Crystals of two elements: elastic constant C12 and formation energy

We calculated the elastic constant C12 and formation energy of 11 crystals of two elements with SevenNet-l3i5+D3(BJ) in SevenNet 0.13.0, and the results are listed below.

| crystal | structure | C12 (GPa) | formation energy (eV/atom) |
|---|---|---|---|
| ZnO | wurtzite | 121.23 | -1.45 |
| KN3 | P4/mmm | 13.68 | -0.28 |
| WS2 | R3m | 92.21 | -0.97 |
| RbN3 | P4/mmm | 11.40 | -0.27 |
| ZrO2 | P4_2/nmc | 214.68 | -3.38 |
| ZrSe2 | CdI2 type | 29.23 | -1.32 |
| SnSe2 | CdI2 type | 32.58 | -0.37 |
| PCl3 | P6_3 | 4.68 | -0.79 |
| CsN3 | P4/mmm | 5.98 | -0.28 |
| WS2 | P6_3/mmc | 92.07 | -0.97 |
| SrTe | rock salt | 16.06 | -1.77 |

Of all the crystals in the table, ZrO2 has the highest elastic constant C12 at 214.68 GPa, while PCl3 has the lowest elastic constant C12 at 4.68 GPa. As a rule of thumb, the elastic constant C12 tends to be lower where the formation energy is higher. There are exceptions. WS2 (R3m) goes against this: its formation energy is higher than that of SrTe (-0.97 eV/atom against -1.77 eV/atom), yet its elastic constant C12 is higher (92.21 GPa against 16.06 GPa). On average, the elastic constant C12 is 10.35 GPa for the 3 crystals that contain nitrogen and 75.34 GPa for the rest.